Films with (110) faces that contain arsenic: ionisation energy and band gap

We report here the ionisation energy and band gap of 13 films with (110) faces that contain arsenic, as calculated at the HSE06 level in VASP. Prior to these calculations, all structures were relaxed with r2SCAN.

| crystal | crystal structure | film | ionisation energy (eV) | band gap (eV) |
|---|---|---|---|---|
| AlAs(110) | zinc blende | 10.0 Å | 5.80 | 1.500 |
| NiAsO4(110) | I4_1md | 13.2 Å | 8.61 | 1.269 |
| TiRhAs(110) | half-Heusler | 4.1 Å | 4.43 | 0.954 |
| Al7Sb2As5(110) | – | 14 Å, Sb at the surface | 5.20 | 0.990 |
| CdGeAs2(110) | I-42d | 4.3 Å | 5.72 | 1.559 |
| BSi2As(110) | I-42d | 3.6 Å | 5.11 | 0.729 |
| InAs(110) | zinc blende | 17.2 Å | 5.20 | 1.031 |
| TaAs(110) | I4_1md | 6.1 Å | 4.21 | 0.151 |
| In2SbAs(110) | I-42d | 6.7 Å | 5.07 | 0.814 |
| ScAsO4(110) | I4_1/amd | 9.5 Å | 9.06 | 5.320 |
| Al7As5N2(110) | – | 14 Å, N at the surface | 5.05 | 0.551 |
| Al7As5P2(110) | – | 14 Å, P at the surface | 5.82 | 1.510 |
| ZnSnAs2(110) | I-42d | 10.3 Å | 5.24 | 0.919 |

At 9.06 eV, the ionisation energy of ScAsO4(110) is the highest in the set. The lowest value, 4.21 eV, belongs to TaAs(110). The band gap and the ionisation energy broadly increase together across the table.

This tendency is not without exceptions. TiRhAs(110) has a larger band gap than BSi2As(110) (0.954 eV against 0.729 eV), yet its ionisation energy is lower (4.43 eV against 5.11 eV). The same holds for CdGeAs2(110) relative to NiAsO4(110). Although the band gap of CdGeAs2(110) (1.559 eV) is larger than that of NiAsO4(110) (1.269 eV), the ionisation energy of CdGeAs2(110) (5.72 eV) is lower than that of NiAsO4(110) (8.61 eV).